Calculated substitution energy and density of states near the Fermi level of point defects in crystals that contain aluminium

The 18 point defects in crystals that contain aluminium considered here were each calculated with PBEsol, using GPAW, and their substitution energy and density of states near the Fermi level are collected in the table.

| crystal | crystal structure | defect | substitution energy (eV) | DOS within 0.4 eV of the Fermi level (states/eV per atom) |
|---|---|---|---|---|
| AlB2 | P6/mmm | Cd-doped, cell of 24 atoms | 2.3 | 0.14 |
| Al4CuPt | I422 | Ag-doped, cell of 24 atoms | 2.3 | 0.36 |
| Cr2AlC | P6_3/mmc | In-doped, cell of 32 atoms | 1.0 | 0.87 |
| NbAlNi2 | Heusler | Mo-doped, cell of 32 atoms | 1.0 | 0.70 |
| Al5Mo | R-3c | Hg-doped, cell of 48 atoms | 0.9 | 0.24 |
| AlNi2AuSb2 | R3m | Pb-doped, cell of 24 atoms | 0.8 | 0.42 |
| TiAlCu6 | Pmm2 | Ga-doped, cell of 32 atoms | 0.4 | 0.47 |
| TiAl4Ag2Mo | P4/mmm | Ta-doped, cell of 32 atoms | 0.4 | 0.67 |
| Al10WMo | P312 | Zn-doped, cell of 48 atoms | 0.4 | 0.19 |
| Li5Al4 | P-3m1 | Pb-doped, cell of 36 atoms | 0.3 | 0.17 |
| Ti3NbAl2C2 | P3m1 | Zr-doped, cell of 32 atoms | 0.2 | 0.40 |
| Nb3Al5 | Pmmm | Ga-doped, cell of 32 atoms | 0.1 | 0.52 |
| KNa3Al2In2 | P-4m2 | Pb-doped, cell of 32 atoms | 0.0 | 0.24 |
| Mg2Al5 | I4/mmm | Hg-doped, cell of 35 atoms | 0.0 | 0.38 |
| Al9CuAg2 | P4/mmm | Zn-doped, cell of 48 atoms | 0.0 | 0.37 |
| SrAl4 | I4/mmm | Ba-doped, cell of 25 atoms | -0.1 | 0.29 |
| TiAl3 | I4/mmm | Ge-doped, cell of 36 atoms | -0.2 | 0.41 |
| AlRu | P4/mmm | Au-doped, +3% biaxial strain in the (001) plane, cell of 32 atoms | -0.4 | 0.67 |

The data do not indicate a systematic dependence of the density of states near the Fermi level on the substitution energy. With a density of states near the Fermi level of 0.87 states/eV per atom, In-doped Cr2AlC stands at the top of the set. Cd-doped AlB2 stands at the bottom, with 0.14 states/eV per atom. The defects considered carry no charge. Their energies are stated for atoms exchanged with the pure elements.